Below, 6 films with (311) faces are compared by their band gap, mean nearest-neighbour distance, electron affinity and surface energy, each calculated with r2SCAN as implemented in the unnamed code.

| crystal | crystal structure | film | band gap (eV) | mean nearest-neighbour distance (Å) | electron affinity (eV) | surface energy (J/m²) |
|---|---|---|---|---|---|---|
| SrF2(311) | fluorite | 10.6 Å | 6.17 | 2.3723 | 1.1 | 0.996 |
| CaF2(311) | fluorite | 11.4 Å | 6.54 | 2.2383 | 1.1 | 1.125 |
| Li2O(311) | antifluorite | 5.5 Å | 2.62 | 1.7703 | 1.2 | 1.570 |
| Mg2Si(311) | antifluorite | 22.9 Å | 0.22 | 2.6652 | 3.6 | 1.307 |
| Cu2O(311) | Pn-3m | 6.4 Å | 0.75 | 1.8740 | 4.0 | 0.961 |
| MoO2(311) | fluorite | 8.9 Å | 0.83 | 1.9968 | 4.1 | 2.108 |

Among these crystals, CaF2(311) has the largest band gap at 6.54 eV, while Mg2Si(311) has the smallest at 0.22 eV. Broadly, crystals with a larger band gap tend to have a smaller electron affinity. Not every crystal follows this pattern. Compare MoO2(311) and Mg2Si(311), whose band gap values are 0.83 eV and 0.22 eV, respectively. Although the band gap of MoO2(311) is larger, its electron affinity (4.1 eV) is larger than that of Mg2Si(311) (3.6 eV).